**Crystals of space group Fm-3m: maximum atomic spin moment and volume per atom**

Below are the maximum atomic spin moment and volume per atom of 13 crystals of space group Fm-3m. They were calculated with VASP, using PBE.

| crystal | max. spin moment of an atom (μB) | volume per atom (Å³) |
|---|---|---|
| Mn8Zn7RuBi8 | 3.3 | 20.15 |
| Mg3Mn20B6 | 1.5 | 10.55 |
| Ga2Fe12Co9B6 | 2.2 | 10.13 |
| PrCd3 | 2.1 | 24.94 |
| Ca3Co8Sb4 | 1.1 | 16.97 |
| Hf2Ni21C6 | 0.0 | 9.89 |
| Zr2Co21C6 | 1.6 | 9.85 |
| Nb6Be15Ni8 | 0.0 | 10.58 |
| MnPd6O8 | 2.8 | 11.98 |
| Cs2TiAgF6 | 0.9 | 18.57 |
| Ta6Co16Si7 | 0.0 | 11.98 |
| MnCo6O8 | 2.7 | 10.03 |
| Cs2LiMnC6N6 | 1.8 | 19.25 |

Averaged over the 5 crystals that contain manganese, the maximum atomic spin moment was 2.4 μB. For the remaining crystals the mean was 1.0 μB. No clear relation between maximum atomic spin moment and volume per atom was seen in this table.